Crystals of space group R3: bulk modulus, electronic permittivity, volume per atom and static permittivity

We report bulk modulus, electronic permittivity, volume per atom and static permittivity of 9 crystals of space group R3, all computed with PBE+D3(BJ) using VASP.

| crystal | bulk modulus (GPa) | electronic relative permittivity | volume per atom (Å³) | static relative permittivity |
|---|---|---|---|---|
| CdGeCl6 | 15 | 3.4 | 25.3 | 6.7 |
| ZnSnBr6 | 15 | 4.5 | 29.4 | 8.8 |
| CdGeBr6 | 14 | 4.7 | 29.6 | 8.5 |
| SbAsI6 | 13 | 8.1 | 38.3 | 17.8 |
| CdSnBr6 | 13 | 4.3 | 31.3 | 7.5 |
| HfCdBr6 | 13 | 4.2 | 31.1 | 9.2 |
| BiSbI6 | 12 | 7.2 | 41.3 | 14.7 |
| BiSbBr6 | 11 | 5.1 | 34.5 | 13.5 |
| LaYI6 | 10 | 4.4 | 43.6 | 7.5 |

Extremes of volume per atom: LaYI6 at 43.6 Å³ and CdGeCl6 at 25.3 Å³. Bulk modulus and volume per atom tend to move in opposite directions across the table. An exception is SbAsI6: its bulk modulus is higher than that of BiSbBr6 (13 GPa against 11 GPa), yet its volume per atom is larger (38.3 Å³ against 34.5 Å³). The 3 crystals that contain iodine have a mean volume per atom of 41.1 Å³, against 30.2 Å³ for the rest.